**Mean nearest-neighbour distance, band gap and lattice parameter c of selected crystals of space group Pnnm**

The table below lists mean nearest-neighbour distance, band gap and lattice parameter c for 9 crystals of space group Pnnm, calculated with rev-vdW-DF2 in VASP. Unlike the other columns, mean atomic mass follows from the formula and was not calculated.

| crystal | mean atomic mass (u) | mean nearest-neighbour distance (Å) | band gap (eV) | c (Å) |
|---|---|---|---|---|
| MnO2 | 29 | 1.8830 | 0.000 | 2.855 |
| MnS2 | 40 | 2.2328 | 0.000 | 3.222 |
| FeS2 | 40 | 2.2189 | 0.840 | 3.373 |
| CuCl2 | 45 | 2.2669 | 0.000 | 3.283 |
| CdF2 | 50 | 2.2317 | 2.785 | 3.557 |
| FeSe2 | 71 | 2.3571 | 0.308 | 3.579 |
| FeTe2 | 104 | 2.5449 | 0.000 | 3.868 |
| CoTe2 | 105 | 2.5685 | 0.000 | 3.893 |
| WTeSe | 130 | 2.6083 | 0.826 | 3.417 |

Sorting by mean nearest-neighbour distance roughly sorts by mean atomic mass as well, with a larger mean nearest-neighbour distance usually meaning a higher mean atomic mass. The tendency breaks for MnS2 and CdF2. Although the mean nearest-neighbour distance of MnS2 (2.2328 Å) is larger than that of CdF2 (2.2317 Å), the mean atomic mass of MnS2 (40 u) is lower than that of CdF2 (50 u). Mean nearest-neighbour distance increases steadily down the group: FeS2 2.2189 Å, FeSe2 2.3571 Å, FeTe2 2.5449 Å.